## Comparison of crystals that contain gallium by density, basal-plane thermal expansion coefficient at 300 K, transverse speed of sound and volume per atom

Runs with PBEsol in VASP give the density, basal-plane thermal expansion coefficient at 300 K, transverse speed of sound and volume per atom of 12 crystals that contain gallium shown below.

| crystal | structure | density (g/cm³) | basal-plane thermal expansion coefficient at 300 K (×10⁻⁶/K) | transverse speed of sound (km/s) | volume per atom (Å³) |
|---|---|---|---|---|---|
| ScGaInN3 | P3m1 | 6.791 | 10.6 | 3.950 | 11.06 |
| Ga2PN | P3m1 | 4.934 | 7.6 | 3.394 | 15.52 |
| Ga2BSb3 | P3m1 | 5.735 | 7.1 | 2.563 | 24.88 |
| GaInSb2 | P3m1 | 5.628 | 5.1 | 2.042 | 31.58 |
| Y2ScGaN4 | R-3m | 5.899 | 10.9 | 3.823 | 12.26 |
| Ga2SbP | P-4m2 | 5.043 | 6.3 | 2.777 | 24.05 |
| GaAlAs2 | P3m1 | 4.488 | 4.7 | 2.988 | 22.81 |
| TaGa3 | I4/mmm | 10.519 | 11.2 | 2.874 | 15.40 |
| AlGaBP3 | P3m1 | 3.207 | 5.3 | 4.331 | 17.30 |
| BaGaSiH | P3m1 | 4.929 | 8.9 | 2.928 | 19.89 |
| GaInF6 | R-3 | 4.701 | 34.1 | 2.541 | 13.18 |
| SrGaSiH | P3m1 | 4.280 | 8.7 | 3.250 | 18.08 |

A larger basal-plane thermal expansion coefficient at 300 K mostly comes with a smaller volume per atom. Exceptions exist, among them Ga2BSb3 and GaAlAs2. The basal-plane thermal expansion coefficient at 300 K of Ga2BSb3 is larger (7.1 ×10⁻⁶/K versus 4.7 ×10⁻⁶/K), while its volume per atom is larger (24.88 Å³ versus 22.81 Å³). Of the crystals listed, 3 contain indium. Their mean basal-plane thermal expansion coefficient at 300 K is 16.6 ×10⁻⁶/K, that of the others 7.9 ×10⁻⁶/K. Of all entries, GaAlAs2 shows the smallest basal-plane thermal expansion coefficient at 300 K, 4.7 ×10⁻⁶/K, and GaInF6 the largest basal-plane thermal expansion coefficient at 300 K, 34.1 ×10⁻⁶/K.

Not every crystal here is known to be makeable. Calculations of this kind cannot settle that, and some of the structures exist only on paper.